Here are distance to the site's neighbours and substitution energy for 9 gold-doped crystals that contain copper. None of these are measured. They were calculated with PET-MAD-S 1.6 in UPET 0.3.1.

```
crystal     crystal structure                      defect  mean distance to neighbours (Å)  substitution energy (eV)
Al6CoNiCu2               P3m1  Au-doped, cell of 30 atoms                            2.658                      -0.1
Cu                        fcc  Au-doped, cell of 27 atoms                            2.602                       0.1
Al4CuPt3                   R3  Au-doped, cell of 32 atoms                            2.656                      -0.1
Cu2ZnSnS4                 I-4  Au-doped, cell of 32 atoms                            2.442                       2.2
Mg3CuO4                 Pm-3m  Au-doped, cell of 32 atoms                            2.277                       2.9
CuPd                CsCl type  Au-doped, cell of 32 atoms                            2.606                       0.1
CuAg4PdSn2                 Pm  Au-doped, cell of 32 atoms                            2.960                       0.5
ZrCdCu2               Heusler  Au-doped, cell of 32 atoms                            2.831                      -0.4
Ba2CuHgO4              P4/mmm  Au-doped, cell of 32 atoms                            2.032                       1.9
```

Au-doped CuAg4PdSn2 has the largest distance to the site's neighbours, at 2.960 Å. Au-doped Ba2CuHgO4 has the smallest, at 2.032 Å. Sort the crystals by distance to the site's neighbours. The substitution energy then mostly falls along the list. So a larger distance to the site's neighbours tends to go with a lower substitution energy. Au-doped CuAg4PdSn2 and Au-doped Al4CuPt3 are one exception. The distance to the site's neighbours of Au-doped CuAg4PdSn2 is larger (2.960 Å against 2.656 Å). But its substitution energy is higher (0.5 eV against -0.1 eV). The defects are neutral. Their energies are for atoms exchanged with the pure elements.